The table lists the c-axis product of resistivity and mean free path and elastic constant C13 of 7 crystals of the NiAs type, calculated with PBEsol in Quantum ESPRESSO.

```
crystal	c-axis product of resistivity and mean free path (×10⁻¹⁶ Ω m²)	C13 (GPa)
AlCu	11.70	80.94
TiAl	11.50	76.42
PdSb	10.33	90.57
NiSb	10.29	91.27
RhTe	8.06	108.54
PdTe	6.75	87.00
AlRu	4.49	158.10
```

The highest elastic constant C13 in the table is found for AlRu (158.10 GPa), the lowest for TiAl (76.42 GPa). In general, a higher elastic constant C13 goes with a smaller c-axis product of resistivity and mean free path in this table, although the relation does not hold for every pair. One deviation is found for NiSb and PdTe. The elastic constant C13 is 91.27 GPa for NiSb and 87.00 GPa for PdTe, while the c-axis product of resistivity and mean free path is 10.29 ×10⁻¹⁶ Ω m² and 6.75 ×10⁻¹⁶ Ω m², so the c-axis product of resistivity and mean free path of NiSb is larger despite its higher elastic constant C13.